The table lists bulk modulus and shear modulus for 14 crystals that contain phosphorus, calculated with PET-OMat-S in UPET 0.3.1.

| crystal | bulk modulus (GPa) | shear modulus (GPa) |
|---|---|---|
| Ta5P6 (P6_3/mcm) | 103 | 61 |
| Mn2Cu2AsP (P4mm) | 98 | 40 |
| MgCuPI (P4/mmm) | 62 | 14 |
| Al3Ga2InP6 (Cm) | 75 | 44 |
| Na2Re2AsP (P4mm) | 59 | 26 |
| K4Li2AsP (Amm2) | 16 | 10 |
| Sc4As3P (Pm-3m) | 85 | 53 |
| In3AsP2 (P4mm) | 50 | 27 |
| Cd2Pt10AsP (I4/mmm) | 185 | 51 |
| Ga8As3P5 (Pm) | 68 | 44 |
| In4Sb2AsP (P1) | 43 | 22 |
| Al4AsP2N (R3m) | 86 | 39 |
| B4PN3 (Pm) | 272 | 240 |
| Al2Ga2PN3 (I-42m) | 138 | 82 |

The shear modulus and the bulk modulus tend to rise together: a higher shear modulus usually comes with a higher bulk modulus. Compare Ga8As3P5 with Al4AsP2N. With 44 GPa, Ga8As3P5 has a higher shear modulus than Al4AsP2N (39 GPa), and still its bulk modulus of 68 GPa is lower than that of Al4AsP2N, which is 86 GPa. A mean shear modulus of 120 GPa holds for the 3 crystals that contain nitrogen, compared with 36 GPa for the others.